For 11 crystals of space group Pmn2_1 that contain antimony I calculated the lattice parameter a, minimum optical phonon frequency and maximum zone-centre phonon frequency without LO shift with PBEsol, using the unnamed code. The results are in the table below.

| crystal | a (Å) | min. optical phonon at Γ (cm⁻¹) | max. phonon at Γ, no LO shift (cm⁻¹) |
|---|---|---|---|
| FeSbI | 3.8063 | 108.28 | 264 |
| NiSnSb | 3.4302 | 80.46 | 245 |
| PtSnSb | 3.7729 | 73.04 | 191 |
| Al2SbAs | 4.1853 | 57.92 | 359 |
| CuSnSb | 3.9735 | 52.81 | 214 |
| Ga2SbAs | 4.1674 | 50.04 | 254 |
| AuSnSb | 4.2379 | 44.27 | 167 |
| GaAlSb2 | 4.3249 | 39.64 | 312 |
| In2SbAs | 4.4597 | 35.94 | 210 |
| InAlSb2 | 4.4701 | 27.62 | 304 |
| In2SbCl | 4.5217 | 11.36 | 216 |

- Lattice parameter a ranges from 3.4302 Å for NiSnSb up to 4.5217 Å for In2SbCl.
- I see a general tendency for a higher minimum optical phonon frequency to go with a smaller lattice parameter a.
- One exception is FeSbI: its minimum optical phonon frequency is higher than that of NiSnSb (108.28 cm⁻¹ against 80.46 cm⁻¹), yet its lattice parameter a is larger (3.8063 Å against 3.4302 Å).